The numbers below are calculated, not measured. They give band gaps for 13 crystals that contain tin, from PBEsol+D3(BJ) runs in VASP 6.6.1. Before these runs, the structures were relaxed with a different method, PBEsol. The mean atomic mass only depends on the formula. It isn't one of the calculated values.

```
crystal                    band gap (eV)  mean atomic mass (u)
Ag3Au3Sn2 (Pmm2)                   0.000                   144
CuAu3Sn4 (C2/m)                    0.000                   141
Cs2SnPbI6 (P4/m)                   0.738                   135
CsRbSnI6 (F-43m)                   0.000                   122
ZnSnTe2 (R-3m)                     0.000                   110
Cs2SnPbBr6 (P4/m)                  0.958                   107
InCuAgSn (Pmn2_1)                  0.000                   101
GeSn (P3m1)                        0.000                    96
Cs2SnPbF6 (P4/mmm)                 1.794                    71
CsSnF3 (cubic perovskite)          1.321                    62
SnO2 (P3_121)                      1.754                    50
K2SnCl6 (Fm-3m)                    2.357                    46
Si4SnC5 (Cm)                       0.928                    29
```

- Band gap and mean atomic mass tend to go opposite ways. Where the band gap is larger, the mean atomic mass is usually lower.
- The trend breaks for Cs2SnPbF6 and Si4SnC5. Their band gaps are 1.794 eV and 0.928 eV, their mean atomic masses 71 u and 29 u. So Cs2SnPbF6 has the larger band gap but a higher mean atomic mass.
- Likewise for Cs2SnPbI6 and InCuAgSn. For Cs2SnPbI6 the band gap is 0.738 eV, for InCuAgSn it is 0.000 eV. So Cs2SnPbI6 has the larger band gap. But the mean atomic mass of Cs2SnPbI6 (135 u) is higher than that of InCuAgSn (101 u).